On the band gap and ionisation energy of single layers

Set out below are the band gap and ionisation energy of 9 single layers. Every value was calculated with GPAW, using PW91. The crystal structures had previously been relaxed with PBE.

| crystal | band gap (eV) | ionisation energy (eV) |
|---|---|---|
| Ge2NCl | 0.68 | 4.755 |
| Ge2BrN | 0.74 | 4.917 |
| Ge2IN | 0.90 | 5.208 |
| TaReS4 | 1.11 | 5.625 |
| GaInS2 | 1.80 | 6.214 |
| CrBr3 | 1.56 | 6.370 |
| MgMnCl4 | 1.98 | 6.405 |
| MgZnCl4 | 4.47 | 8.018 |
| CaMgCl4 | 5.49 | 8.256 |

Of the crystals in the table, CaMgCl4 has the largest band gap, at 5.49 eV, and Ge2NCl the smallest, at 0.68 eV. Taken as a whole, the table shows the ionisation energy increasing with the band gap, albeit not in every case. Compare GaInS2 with CrBr3. With 1.80 eV against 1.56 eV, GaInS2 has a larger band gap, yet its ionisation energy of 6.214 eV is lower than the 6.370 eV of CrBr3. Averaged over the 3 crystals that contain magnesium, the band gap is 3.98 eV, compared with 1.13 eV for the others.